Let's look at 9 crystals of three elements. We use VASP with PBEsol to calculate their density, mean nearest-neighbour distance and minimum direct gap, and the table sums them up.

| crystal | density (g/cm³) | mean nearest-neighbour distance (Å) | minimum direct gap (eV) |
|---|---|---|---|
| LiBO2 (P2_1/c) | 2.232 | 1.499 | 5.52 |
| SrTiO3 (R3c) | 5.150 | 2.053 | 2.05 |
| AlGa6Sb7 (Imm2) | 5.370 | 2.648 | 0.18 |
| Zn5SnTe6 (P3m1) | 5.571 | 2.659 | 0.93 |
| AgBiS2 (R3m) | 6.068 | 2.549 | 1.51 |
| In2PbO4 (Ama2) | 6.516 | 2.080 | 2.43 |
| Ge5PbC6 (P3m1) | 6.927 | 1.988 | 1.07 |
| LuIn3C3 (P6_3/mmc) | 8.403 | 2.290 | 0.29 |
| TaAgN2 (R-3m) | 10.664 | 2.217 | 1.39 |

The mean nearest-neighbour distance runs from 1.499 Å for LiBO2 up to 2.659 Å for Zn5SnTe6. When the minimum direct gap goes up, the mean nearest-neighbour distance mostly goes down. Not every pair follows it. AgBiS2 has a minimum direct gap of 1.51 eV and Ge5PbC6 one of 1.07 eV, but the mean nearest-neighbour distance of AgBiS2 is 2.549 Å, which is larger than the 1.988 Å of Ge5PbC6.